### Crystals that contain arsenic: net spin moments per atom

Using GPAW 26.7.0 with revPBE, the net spin moments per atom were calculated for 6 crystals that contain arsenic, and the results are collected below. Prior to these calculations, all structures were relaxed using PBE. Mean atomic mass is included as a quantity fixed by the formula, independent of the calculations.

```json
[
  {"crystal": "Fe6SnAs", "structure": "P-6m2", "mean atomic mass (u)": 66.1, "net moment per atom (μB)": 1.806},
  {"crystal": "Fe6AsP2", "structure": "P-6", "mean atomic mass (u)": 52.4, "net moment per atom (μB)": 1.026},
  {"crystal": "Mn2NiAuAs2", "structure": "R3m", "mean atomic mass (u)": 85.9, "net moment per atom (μB)": 1.496},
  {"crystal": "Fe6As2P", "structure": "P-6", "mean atomic mass (u)": 57.3, "net moment per atom (μB)": 1.027},
  {"crystal": "Fe2As", "structure": "P-62m", "mean atomic mass (u)": 62.2, "net moment per atom (μB)": 1.047},
  {"crystal": "Cr2AsP", "structure": "P-6m2", "mean atomic mass (u)": 52.5, "net moment per atom (μB)": 1.122}
]
```

Of all entries, the net spin moment per atom is largest for Fe6SnAs, at 1.806 μB, and smallest for Fe6AsP2, at 1.026 μB. In general, the mean atomic mass is higher where the net spin moment per atom is larger, although the trend is not strict. The tendency does not hold for Fe6SnAs and Mn2NiAuAs2. Although Fe6SnAs has a larger net spin moment per atom (1.806 μB, against 1.496 μB for Mn2NiAuAs2), its mean atomic mass of 66.1 u is lower than the 85.9 u of Mn2NiAuAs2. Separating the table into the 3 crystals that contain phosphorus and the rest gives mean values of net spin moment per atom of 1.058 μB and 1.450 μB, respectively.